**Table of band gap and elastic constant C33: crystals that contain bromine**

For 14 crystals that contain bromine, the band gap and elastic constant C33 below were computed with PBE using the unnamed plane-wave code.

| crystal | structure | band gap (eV) | C33 (GPa) |
|---|---|---|---|
| CsRbPtBr3Cl3 | R3m | 1.7 | 16.33 |
| Cs2ZrBr2F4 | P4/mmm | 0.0 | 14.38 |
| Hf2Si2PBr | P4mm | 0.0 | 62.77 |
| Cs2RbBr3 | I4/mmm | 4.2 | 24.20 |
| Cs2Rb2BrCl3 | P4mm | 4.6 | 33.95 |
| Ag3IBr2 | P-3m1 | 0.6 | 46.83 |
| RbKBr2 | P4/mmm | 3.9 | 36.10 |
| Cs2PtBr3Cl3 | R3m | 1.8 | 15.14 |
| Na4LiBr5 | I4/mmm | 4.1 | 39.44 |
| Ag3Br2Cl | P-3m1 | 0.7 | 48.41 |
| Ca2BrCl3 | P-6m2 | 4.0 | 104.58 |
| Na4MgTe2Br2 | I4/mmm | 0.5 | 26.00 |
| In2Ag2IBr2Cl | P4mm | 1.1 | 2.12 |
| K3IBr2 | P-3m1 | 3.7 | 18.63 |

These data show no clear trend of band gap with elastic constant C33. The 4 crystals that contain rubidium average 3.6 eV in band gap, the others 1.6 eV.